# Point defects in crystals that contain cobalt: maximum shift of a host atom and maximum atomic spin moment

The table lists the maximum shift of a host atom and maximum atomic spin moment of 9 point defects in crystals that contain cobalt, calculated with PBE in the unnamed plane-wave code.

\begin{tabular}{lrrrr}
\hline
crystal & crystal structure & defect & max. shift of a host atom (Å) & max. spin moment of an atom (μB) \\
\hline
Cs2CoNiCl6 & P-3m1 & Cs interstitial, cell of 31 atoms & 1.13 & 2.40 \\
MnCoNi6 & P4/mmm & Ni vacancy (next to 4 Mn and 8 Ni), cell of 31 atoms & 0.10 & 3.39 \\
FeCo & R-3m & Fe vacancy, cell of 31 atoms & 0.06 & 2.60 \\
Ta4Co2N & Fd-3m & B interstitial, cell of 29 atoms & 0.10 & 0.72 \\
Co9S8 & Fm-3m & Co-on-S antisite (4-fold site), cell of 34 atoms & 0.09 & 2.04 \\
V3Co2NiSi3 & P3m1 & Si vacancy (next to 1 Co and 3 Ni), cell of 35 atoms & 0.08 & 0.44 \\
CoRh & WC type & Co vacancy, cell of 35 atoms & 0.04 & 2.00 \\
Co2Si & Pnma & B interstitial, cell of 25 atoms & 0.29 & 0.52 \\
Fe3CoNi8 & Cmmm & Ni vacancy (site 2 of 3), cell of 23 atoms & 0.08 & 2.93 \\
\hline
\end{tabular}

Of all entries, the Ni vacancy in MnCoNi6 has the largest maximum atomic spin moment (3.39 μB) and the Si vacancy in V3Co2NiSi3 the smallest (0.44 μB). The maximum shift of a host atom does not follow the maximum atomic spin moment in any clear way here.